Calculated values of volume per atom and formation energy for 14 crystals that contain indium are collected in the table. The calculations used SevenNet-l3i5 in SevenNet.

```
crystal,structure,volume per atom (Å³),formation energy (eV/atom)
AlInO2,R-3m,11.972,-1.967
InCuO2,P6_3/mmc,14.187,-1.147
In2PN,P3m1,20.628,0.063
Al2In4As3N3,Cm,19.813,-0.109
ZnIn2PbO6,P-6m2,13.626,-1.175
Al3In5Sb5P3,Pm,30.098,-0.195
Sc5In2N7,C2/m,11.975,-1.304
AlGaIn2As4,Cm,26.596,-0.326
AlIn3P4,Cm,25.001,-0.328
AlGaIn4As6,Cm,27.600,-0.298
AlGaIn2N4,P-4m2,13.458,-0.401
Ga2In2SbN3,P1,18.715,0.086
Ga3In5P8,C2,23.281,-0.069
LiInSi2O6,C2/c,11.740,-2.414
```

In most cases, the formation energy is higher where the volume per atom is larger. AlGaIn2As4 runs against this: its volume per atom is larger than that of Ga2In2SbN3 (26.596 Å³ against 18.715 Å³), yet its formation energy, -0.326 eV/atom, is lower than the 0.086 eV/atom of Ga2In2SbN3. The 4 crystals that contain oxygen have a mean formation energy of -1.676 eV/atom, the others one of -0.288 eV/atom. As with any calculation of this kind, there is no indication of whether all these crystals can be made. Some exist only on paper.